The table below covers 12 crystals that contain carbon. The formation energy, volume per atom and density in it were calculated with MACE-MPA-0, using MACE. Unlike the other values, the mean atomic mass doesn't come from a calculation. The formula fixes it.

\begin{tabular}{lrrrrr}
\hline
crystal & structure & formation energy (eV/atom) & volume per atom (Å³) & density (g/cm³) & mean atomic mass (u) \\
\hline
TaGeSnC & P3m1 & 0.6153 & 18.58 & 8.585 & 96 \\
Si11GeSn2C2 & Cm & 0.2775 & 19.07 & 3.499 & 40 \\
In3Pt3BC & Amm2 & 0.2223 & 22.24 & 8.888 & 119 \\
WMo2C3 & P-6m2 & -0.1056 & 10.26 & 11.104 & 69 \\
TaW2Mo3C6 & P3m1 & -0.1264 & 10.49 & 11.986 & 76 \\
VMoC2 & P-3m1 & -0.1586 & 9.98 & 7.112 & 43 \\
GdB5C & P4mm & -0.3747 & 9.53 & 5.559 & 32 \\
Ca6P2TeC & P4/mmm & -0.3832 & 30.11 & 2.438 & 44 \\
ZrCrCN & P3m1 & -0.4050 & 10.57 & 6.645 & 42 \\
Ta3Nb4VC2N6 & Cm & -0.8095 & 10.87 & 10.252 & 67 \\
Ti2Cr2CN3 & Cmm2 & -0.9769 & 8.78 & 6.000 & 32 \\
Ti3Nb2C2N3 & Imm2 & -1.1974 & 10.33 & 6.360 & 40 \\
\hline
\end{tabular}

Among these crystals, TaW2Mo3C6 has the highest density, 11.986 g/cm³, while Ca6P2TeC has the lowest, 2.438 g/cm³. A crystal with a higher mean atomic mass here usually also has a higher density, though it isn't a strict rule. Against the trend, Ca6P2TeC has a higher mean atomic mass than Ti3Nb2C2N3, 44 u against 40 u, and a density that is lower, 2.438 g/cm³ against 6.360 g/cm³. Here the extra room wins. Ca6P2TeC has a volume per atom of 30.11 Å³ against 10.33 Å³ for Ti3Nb2C2N3, and that is why it ends up less dense despite its heavier atoms. There is another exception in TaGeSnC and WMo2C3. Of the two, TaGeSnC has the higher mean atomic mass, 96 u against 69 u, yet its density is lower than that of WMo2C3: 8.585 g/cm³ compared with 11.104 g/cm³. The density of TaGeSnC is lower than that of WMo2C3, even with heavier atoms. That comes down entirely to space: the volume per atom is 18.58 Å³ for TaGeSnC and 10.26 Å³ for WMo2C3. For the density, the 3 crystals that contain tantalum give a mean of 10.274 g/cm³, and all the others a mean of 6.401 g/cm³.